**Calculated values: lattice parameter c and formation energy of crystals of the WC type**

Calculation setup: RPBE, code SIESTA. The table gives lattice parameter c and formation energy for 10 crystals of the WC type.

```
crystal  c (Å)  formation energy (eV/atom)
AgRu     4.898                        0.59
HfN      2.929                       -1.36
AlN      2.601                       -0.60
ZrC      2.954                       -0.22
CoAg     4.662                        0.46
AlCu     4.152                       -0.14
WP       3.227                       -0.35
MoP      3.208                       -0.64
TaP      3.348                       -0.91
NbN      2.900                       -1.19
```

Crystals with a higher formation energy tend to have a larger lattice parameter c as well, though not without exceptions. Compare ZrC with TaP: formation energy -0.22 eV/atom against -0.91 eV/atom, so ZrC has the higher formation energy. Its lattice parameter c, 2.954 Å, is still smaller than the 3.348 Å of TaP. The largest lattice parameter c in the table belongs to AgRu (4.898 Å), the smallest to AlN (2.601 Å). Splitting the table, the 3 crystals that contain nitrogen average 2.810 Å in lattice parameter c, against 3.778 Å for all others.